Calculated elastic constant C12, longitudinal speed of sound and elastic constant C33 of crystals of four elements

Below are elastic constant C12, longitudinal speed of sound and elastic constant C33 of 12 crystals of four elements, all computed with MACE-MPA-0 using MACE 0.3.16. Whether every one of these crystals can be made is not shown by such calculations. Some exist only on paper.

| crystal | structure | C12 (GPa) | longitudinal speed of sound (km/s) | C33 (GPa) |
|---|---|---|---|---|
| BaZr2PbO6 | P4/mmm | 94.44 | 6.159 | 285.92 |
| Ta2InCuO6 | R32 | 36.77 | 4.553 | 262.76 |
| HfNbSiC | R3m | 110.04 | 5.354 | 209.90 |
| Sr3Ti2RuO9 | P-3m1 | 111.15 | 7.135 | 270.99 |
| La2YAl3O9 | P4/mmm | 129.48 | 7.726 | 336.69 |
| GaBPN | P3m1 | 68.67 | 6.540 | 229.46 |
| ZrHf2Nb2N5 | R-3m | 192.99 | 6.509 | 384.67 |
| TiCdSeO2 | P4/mmm | 90.32 | 5.365 | 95.20 |
| Mg3Zn4CdO8 | P3m1 | 94.79 | 5.894 | 165.62 |
| NaLi2CuO2 | I4mm | 21.92 | 5.686 | 128.25 |
| Ba4BiPO | I4mm | 26.42 | 3.200 | 63.99 |
| Zn5HgSe3S3 | P3m1 | 39.53 | 4.235 | 111.96 |

The highest elastic constant C33 belongs to ZrHf2Nb2N5 (384.67 GPa), the lowest to Ba4BiPO (63.99 GPa). A higher elastic constant C33 mostly goes with a higher longitudinal speed of sound.

This does not hold for Ta2InCuO6 and Mg3Zn4CdO8. Although Ta2InCuO6 has the higher elastic constant C33 (262.76 GPa against 165.62 GPa), its longitudinal speed of sound of 4.553 km/s is lower than the 5.894 km/s of Mg3Zn4CdO8. Compared with GaBPN, BaZr2PbO6 too has a higher elastic constant C33 (285.92 GPa to 229.46 GPa) and yet a lower longitudinal speed of sound (6.159 km/s to 6.540 km/s).